Calculated formation energy, transverse speed of sound, shear modulus and lattice parameter a of crystals of space group P3m1 that contain nitrogen

Calculations with HSE06 in the unnamed code were carried out for 8 crystals of space group P3m1 that contain nitrogen. The resulting formation energy, transverse speed of sound, shear modulus and lattice parameter a are summarized in the table.

```
crystal	formation energy (eV/atom)	transverse speed of sound (km/s)	shear modulus (GPa)	a (Å)
WMoN2	0.0145	2.78	85.30	2.9238
AlWN2	-0.5698	3.53	112.81	2.9629
NbVN2	-0.8239	3.10	59.16	3.0556
MgHfN2	-1.4279	3.15	76.62	3.2494
ZrCuN2	-0.4709	2.60	42.87	3.2688
ZrZnN2	-1.0239	3.83	91.87	3.2712
MgZrN2	-1.3893	3.98	75.05	3.2719
ZrCdN2	-0.7980	3.07	65.64	3.3371
```

In most cases, the transverse speed of sound is lower where the formation energy is higher. The tendency does not hold for AlWN2 and NbVN2. With a formation energy of -0.5698 eV/atom, AlWN2 exceeds NbVN2 (-0.8239 eV/atom), but its transverse speed of sound, 3.53 km/s, is higher than that of NbVN2, 3.10 km/s.